**Calculated volume per atom, density and formation energy for a set of crystals that contain selenium**

Tabulated are calculated volume per atom, density and formation energy (rVV10, the unnamed code) for 13 crystals that contain selenium.

```
crystal           volume per atom (Å³)  density (g/cm³)  formation energy (eV/atom)
Sn4Te2SeS (Pm)                    31.2            5.593                      -0.383
SnTeSe (P1)                       29.6            6.093                      -0.194
MgSnSe2 (P4/nmm)                  29.4            4.247                      -0.588
In8WSe6S (P3m1)                   29.4            5.679                      -0.196
SiSeBr2 (C2/m)                    27.0            4.101                      -0.246
Sc2TeSeS (Cm)                     25.2            4.325                      -1.579
Mo4Te5Se3 (Pm)                    24.8            7.025                      -0.272
PtSnSe4 (P2/m)                    24.2            7.189                      -0.350
Pd2TeSeS2 (P2_1)                  22.7            5.900                      -0.295
TaMo3Se8 (Cm)                     21.6            7.067                      -0.626
IrOsSe4 (P2/m)                    21.2            9.109                      -0.055
Pd4SeS7 (P3m1)                    18.6            5.419                      -0.302
H2SeC4N (P2_1/c)                  12.3            2.421                       0.093
```

Sorting by volume per atom reveals no consistent pattern in the formation energy.